Each row is one of 9 crystals of space group Pmc2_1, with its formation energy and minimum direct gap as calculated with PBE in CP2K.

| crystal | formation energy (eV/atom) | minimum direct gap (eV) |
|---|---|---|
| NbGaO4 | -2.19 | 2.53 |
| TiSiO4 | -2.85 | 3.57 |
| GaPO4 | -1.62 | 2.46 |
| ScNbO4 | -3.02 | 3.25 |
| AlBPN | -0.59 | 1.13 |
| Al2PN | -0.84 | 0.73 |
| VGaO4 | -1.94 | 1.42 |
| GaAlN2 | -0.94 | 2.82 |
| YNbO4 | -3.01 | 2.94 |

As a rough rule in this table, a higher formation energy goes along with a smaller minimum direct gap, with some exceptions. One exception is GaAlN2 against VGaO4: GaAlN2 has the higher formation energy (-0.94 eV/atom against -1.94 eV/atom), yet its minimum direct gap is larger, 2.82 eV against 1.42 eV.